Table of work function and surface energy for films with (100) faces that contain sulfur

This entry covers 11 films with (100) faces that contain sulfur. Their work function and surface energy come from PBEsol calculations run in Quantum ESPRESSO 7.5.

| crystal | crystal structure | film | work function (eV) | surface energy (J/m²) |
|---|---|---|---|---|
| RuS2(100) | Pnnm | 9.0 Å | 5.019 | 2.01 |
| Pb5Se3S2(100) | I4/mmm | 6.4 Å | 4.380 | 0.59 |
| PdSeS(100) | Pca2_1 | 11.5 Å | 4.639 | 0.65 |
| KCu3S2(100) | C2/m | 6.6 Å | 3.370 | 0.38 |
| TiNbS4(100) | Cmmm | 12.5 Å | 5.360 | 0.48 |
| HfSiS(100) | P4/nmm | 8.8 Å | 4.607 | 1.81 |
| Cu2GeSe2S(100) | Imm2 | 11.7 Å | 5.172 | 0.41 |
| VBS4(100) | I-4 | 12.6 Å | 5.265 | 0.23 |
| Cd5Se4S(100) | Immm | 5.9 Å | 4.994 | 0.70 |
| BaNiS2(100) | P4/nmm | 8.7 Å | 3.984 | 0.72 |
| BaFe2S2O(100) | Pmmn | 7.7 Å | 3.600 | 0.50 |

Of all the crystals listed, TiNbS4(100) comes out with the largest work function (5.360 eV), while KCu3S2(100) has the smallest (3.370 eV). The surface energy and the work function vary largely independently of each other across the table.